### Films that contain arsenic: work function, mean nearest-neighbour distance and density of states near the Fermi level

For 10 films that contain arsenic, the work function, mean nearest-neighbour distance and density of states near the Fermi level are given in the following table. The values were obtained from calculations with PBE in GPAW.

<table>
<tr><th>crystal</th><th>crystal structure</th><th>film</th><th>work function (eV)</th><th>mean nearest-neighbour distance (Å)</th><th>DOS within 0.2 eV of the Fermi level (states/eV per atom)</th></tr>
<tr><td>Ni3As4P2(111)</td><td>–</td><td>10 Å, P at the surface</td><td>5.01</td><td>2.4894</td><td>0.393</td></tr>
<tr><td>Rh3Ge2As(100)</td><td>–</td><td>9 Å, As at the surface</td><td>4.75</td><td>2.4511</td><td>0.618</td></tr>
<tr><td>Ga2As(010)</td><td>–</td><td>12 Å, As at the surface</td><td>4.62</td><td>2.5848</td><td>0.392</td></tr>
<tr><td>Nb2AsP(100)</td><td>Imm2</td><td>8.5 Å</td><td>4.59</td><td>2.4993</td><td>0.710</td></tr>
<tr><td>InAs(001)</td><td>rock salt</td><td>14.4 Å</td><td>4.57</td><td>2.8293</td><td>0.641</td></tr>
<tr><td>SrNi2As2(101)</td><td>I4/mmm</td><td>11.6 Å</td><td>4.38</td><td>2.4924</td><td>0.666</td></tr>
<tr><td>Lu2Al2InAs(010)</td><td>Amm2</td><td>4.2 Å</td><td>3.72</td><td>2.8237</td><td>0.635</td></tr>
<tr><td>SrFe2As2(100)</td><td>I4/mmm</td><td>6.0 Å</td><td>3.65</td><td>2.5139</td><td>0.873</td></tr>
<tr><td>MoAs(001)</td><td>–</td><td>10 Å, Mo at the surface</td><td>3.54</td><td>2.4987</td><td>0.785</td></tr>
<tr><td>Ba6AlGa2As3(010)</td><td>–</td><td>8 Å, Ga at the surface</td><td>2.92</td><td>3.0239</td><td>0.988</td></tr>
</table>

The density of states near the Fermi level ranges from 0.392 states/eV per atom for Ga2As(010) to 0.988 states/eV per atom for Ba6AlGa2As3(010). As a rule, crystals with a higher density of states near the Fermi level are seen to have a smaller work function, although there are exceptions. Not all crystals follow the trend, as Nb2AsP(100) and Lu2Al2InAs(010) show. The density of states near the Fermi level is higher for Nb2AsP(100) (0.710 states/eV per atom versus 0.635 states/eV per atom), but the work function of Nb2AsP(100), 4.59 eV, is larger than that of Lu2Al2InAs(010), 3.72 eV.